# Data on films that contain cobalt: surface energy and work function

Each of the 7 films that contain cobalt below appears with its surface energy and work function, computed with r2SCAN in VASP.

| crystal | crystal structure | film | surface energy (J/m²) | work function (eV) |
|---|---|---|---|---|
| CoNi3Si4(010) | Pmc2_1 | 11.3 Å | 2.9 | 4.34 |
| ZrHfCo4Si4(010) | C2/m | 7.4 Å | 2.8 | 4.56 |
| CoNiB2(001) | P2_1/m | 16.0 Å | 2.4 | 4.59 |
| Al2CoNi(110) | P4/mmm | 8.0 Å | 2.0 | 4.87 |
| ZrCoSb(110) | half-Heusler | 6.5 Å | 1.9 | 3.97 |
| Co2PdSi6(10-10) | P-3m1 | 9.8 Å | 1.8 | 5.04 |
| ThGa4Co(110) | Cmcm | 8.0 Å | 1.4 | 3.75 |

Of all entries, CoNi3Si4(010) has the highest surface energy (2.9 J/m²) and ThGa4Co(110) the lowest (1.4 J/m²). The surface energy and the work function show no clear relation in this table. The 3 crystals that contain silicon have a mean surface energy of 2.5 J/m², while the others average 1.9 J/m².